### Results for crystals that contain scandium: density, formation energy and volume per atom

Each row gives the calculated density, formation energy and volume per atom for one of 10 crystals that contain scandium. The calculations used PBE, run in CP2K.

```
crystal      structure  density (g/cm³)  formation energy (eV/atom)  volume per atom (Å³)
CaSc2Si2          P4mm              2.1                      -0.267                29.773
Sc3Zr3FeTe2       Amm2              6.2                      -0.567                21.555
RbCaScN2         P-4m2              2.7                      -0.602                24.431
ScPS4              I-4              2.3                      -0.810                25.021
Sc4Te3            R-3m              5.1                      -0.913                26.216
Sc2ZrAs2Se2       Pmmm              5.1                      -1.269                22.822
Y2ScInN4          R-3m              6.0                      -1.290                13.549
Y2Sc3N5         I4/mmm              4.9                      -1.858                12.938
Ca2ScVO6        P2_1/c              3.8                      -2.880                11.873
Sr2ScNbO6         Pmm2              4.9                      -3.075                13.792
```

No crystal in the table exceeds the volume per atom of CaSc2Si2, which is 29.773 Å³. None falls below that of Ca2ScVO6, which is 11.873 Å³. The formation energy and the volume per atom broadly increase together across the table.

Compare Sc3Zr3FeTe2 and Sc4Te3. The formation energy is higher for Sc3Zr3FeTe2 (-0.567 eV/atom) than for Sc4Te3 (-0.913 eV/atom), while the volume per atom is smaller for Sc3Zr3FeTe2 (21.555 Å³) than for Sc4Te3 (26.216 Å³). Sc2ZrAs2Se2 and Y2ScInN4 are close in formation energy, at -1.269 eV/atom and -1.290 eV/atom, yet well apart in volume per atom, at 22.822 Å³ and 13.549 Å³.